The table lists 7 crystals that contain tellurium with their Debye temperature, shear modulus, Poisson's ratio and effective electron mass, all calculated with r2SCAN in GPAW.

| crystal | elastic Debye temperature (K) | shear modulus (GPa) | Poisson's ratio | electron mass (mₑ) |
|---|---|---|---|---|
| BaTe (rock salt) | 178 | 18.07 | 0.253 | 0.372 |
| SrTe (rock salt) | 214 | 22.37 | 0.237 | 0.360 |
| AlGaAg2Te4 (I-4) | 192 | 18.04 | 0.331 | 0.116 |
| ZnCdTe2 (P3m1) | 189 | 18.24 | 0.317 | 0.108 |
| ZnCd3Te3S (Amm2) | 183 | 16.22 | 0.338 | 0.106 |
| Cd4Te2SeS (Pm) | 178 | 15.24 | 0.349 | 0.102 |
| ZnCdHgTe3 (P3m1) | 168 | 16.57 | 0.328 | 0.056 |

In most cases a crystal whose shear modulus is higher than another's also has an effective electron mass that is larger. Compare SrTe and BaTe: the shear modulus is 22.37 GPa for SrTe and 18.07 GPa for BaTe, while the effective electron mass is 0.360 mₑ and 0.372 mₑ. So here the higher shear modulus goes with the smaller effective electron mass. Averaged over the 4 crystals that contain cadmium, the effective electron mass is 0.093 mₑ. Over the rest it is 0.283 mₑ. The effective electron mass ranges from 0.056 mₑ for ZnCdHgTe3 up to 0.372 mₑ for BaTe. With a shear modulus of 18.07 GPa for BaTe and 18.24 GPa for ZnCdTe2, the two are close in shear modulus. Their effective electron masses, 0.372 mₑ and 0.108 mₑ, are not.

These calculations say nothing about whether each crystal can be made, and some of them exist only on paper.